Calculations with PBE in VASP supply the band gaps of 8 crystals that contain strontium, which the following table sets side by side. We take the structures as relaxed with PBEsol and do not relax them again. The mean atomic mass does not come from the calculations. It follows directly from the chemical formula.

\begin{tabular}{lrrr}
\hline
crystal & structure & mean atomic mass (u) & band gap (eV) \\
\hline
SrCaO4 & I422 & 31.95 & 2.71 \\
BaSrZrTiO6 & P4\_2/m & 46.00 & 2.47 \\
Sr2RhS2O2 & I4/mmm & 53.47 & 0.00 \\
Ba3Sr2Ta2Nb2O15 & P3m1 & 57.29 & 3.18 \\
SrTaNO2 & I4/mcm & 62.91 & 0.88 \\
Sr2TaBiO6 & P4/mmm & 66.12 & 0.00 \\
SrNiCuAs2 & I-4m2 & 71.94 & 0.00 \\
SrLi2Ta2Te7 & I4/mmm & 113.05 & 0.00 \\
\hline
\end{tabular}

Sort the crystals by mean atomic mass, and their band gaps mostly run the other way. With a mean atomic mass of 57.29 u, Ba3Sr2Ta2Nb2O15 outranks BaSrZrTiO6 at 46.00 u. Its band gap, however, comes out larger: 3.18 eV for Ba3Sr2Ta2Nb2O15 against 2.47 eV for BaSrZrTiO6.

Calculations with PBE usually underestimate band gaps compared with measurement.